Calculated ionisation energy and minimum direct gap of films that contain arsenic

Using VASP, the ionisation energy and minimum direct gap were calculated at the HSE03 level for 12 films that contain arsenic, and the values are summarised in the following table. The crystal structures used in these calculations had previously been relaxed with PBEsol.

| crystal | crystal structure | film | ionisation energy (eV) | minimum direct gap (eV) |
|---|---|---|---|---|
| Al3B5As2N10(11-20) | – | 7 Å, As at the surface | 6.28 | 3.089 |
| Al5As3P2(010) | Cm | 4.0 Å | 6.14 | 2.747 |
| Al3As2P(11-20) | P3m1 | 4.0 Å | 6.12 | 2.747 |
| Ga3As2P(100) | Imm2 | 3.9 Å | 5.65 | 2.328 |
| Al2AsP(11-20) | R3m | 7.9 Å | 5.90 | 2.056 |
| GaAs(110) | zinc blende | 10.0 Å | 5.23 | 1.641 |
| GaIn2As3(100) | I-4m2 | 6.3 Å | 5.14 | 1.264 |
| Al6SbAs2P3(100) | C2 | 18.0 Å | 5.62 | 1.249 |
| In3SbAs2(11-20) | P3m1 | 8.8 Å | 5.07 | 1.233 |
| In3SbAsP(010) | Imm2 | 8.7 Å | 4.96 | 1.173 |
| InAs(110) | zinc blende | 12.9 Å | 5.15 | 1.061 |
| Al2GaSb2As(100) | Imm2 | 6.4 Å | 5.29 | 0.860 |

Crystals with a larger minimum direct gap generally have a higher ionisation energy as well. The comparison of GaIn2As3(100) with Al2GaSb2As(100) runs counter to this trend. Although GaIn2As3(100) has the larger minimum direct gap of the two (1.264 eV against 0.860 eV), its ionisation energy is lower (5.14 eV against 5.29 eV). The mean ionisation energy is 5.08 eV for the 4 crystals that contain indium and 5.78 eV for those that do not. The highest ionisation energy in the table is that of Al3B5As2N10(11-20) (6.28 eV), and the lowest is that of In3SbAsP(010) (4.96 eV).